The table covers 9 crystals that contain cadmium. Its columns give the band gap and mean nearest-neighbour distance, as calculated with RPBE in SIESTA. Unlike the other values, the mean atomic mass follows directly from the formula.

| crystal | structure | mean atomic mass (u) | band gap (eV) | mean nearest-neighbour distance (Å) |
|---|---|---|---|---|
| MgZnCd2O4 | Pm | 47.3 | 0.74 | 2.0692 |
| In2CdO4 | spinel | 58.0 | 0.85 | 2.2496 |
| RbCdF3 | cubic perovskite | 51.0 | 3.36 | 2.4630 |
| Mg2ZnCd3Se5S | P3m1 | 73.2 | 1.06 | 2.6279 |
| MgCdSe2 | P3m1 | 73.7 | 1.48 | 2.6543 |
| CsCdCl3 | cubic perovskite | 70.3 | 1.77 | 2.9221 |
| Cd3Pb3Te3SeS2 | Cm | 123.7 | 0.40 | 2.9713 |
| Cd3Pb3Te3Se2S | Cm | 127.6 | 0.35 | 2.9936 |
| La2CdGe | Amm2 | 115.7 | 0.00 | 3.0909 |

The mean nearest-neighbour distance and the mean atomic mass tend to rise together. A larger mean nearest-neighbour distance usually goes with a higher mean atomic mass. RbCdF3 and In2CdO4 are an exception. RbCdF3 has the larger mean nearest-neighbour distance (2.4630 Å against 2.2496 Å). Yet its mean atomic mass is lower, at 51.0 u against 58.0 u. The smallest mean nearest-neighbour distance is found for MgZnCd2O4, with 2.0692 Å. The largest is found for La2CdGe, with 3.0909 Å.